# Density and band gap for a set of crystals of space group Cm that contain nitrogen

Calculations with rVV10 in the unnamed plane-wave code were performed for 9 crystals of space group Cm that contain nitrogen, and the resulting density and band gap are collected in the table below.

```
crystal	density (g/cm³)	band gap (eV)
InB2SbN2	3.80	0.00
InBN2	5.55	0.00
Ga2B4AsN5	3.37	0.00
Al2B4PN5	2.22	0.00
BSbN2	5.06	0.00
Al2B4AsN5	2.59	0.00
Al2B4SbN5	2.76	0.00
ScBN2	3.54	0.30
Sn4NClF4	4.53	1.73
```

No consistent connection is found between the density and the band gap of the crystals listed. Averaged over the 3 crystals that contain aluminium, the density is 2.52 g/cm³, and averaged over the others, 4.31 g/cm³. Along Al2B4PN5 2.22 g/cm³, Al2B4AsN5 2.59 g/cm³, Al2B4SbN5 2.76 g/cm³, where only one element moves down its group, each step is accompanied by a rise in the density.